**Change in volume per atom and distance to the site's neighbours of point defects in crystals that contain platinum**

We report here the change in volume per atom and distance to the site's neighbours of 7 point defects in crystals that contain platinum, as calculated at the PET-OMat-S level in UPET 0.3.1.

| crystal | crystal structure | defect | change in volume (%) | mean distance to neighbours (Å) |
|---|---|---|---|---|
| Al2CoPt | P4/mmm | 25% Pd | -0.252 | 2.793 |
| AuPtSn2 | P-3m1 | Ga-doped, cell of 36 atoms | -0.812 | 2.758 |
| Al4Ni3Pt | R3 | 25% Ga | 0.588 | 2.713 |
| Al6Ni3PtRu2 | P4/mmm | Fe-doped, cell of 48 atoms | -0.591 | 2.706 |
| VNiPt | Imm2 | 11.1% Li | 0.273 | 2.667 |
| PtSi | Pnma | 25% Cu | -2.258 | 2.648 |
| Rb2PtS2 | Immm | 14.3% Au | 1.035 | 2.527 |

At 1.035 %, the change in volume per atom of Rb2PtS2 with 14.3% Au is the largest in the set. The smallest value, -2.258 %, belongs to PtSi with 25% Cu. The change in volume per atom gives no useful indication of the distance to the site's neighbours for the crystals listed here.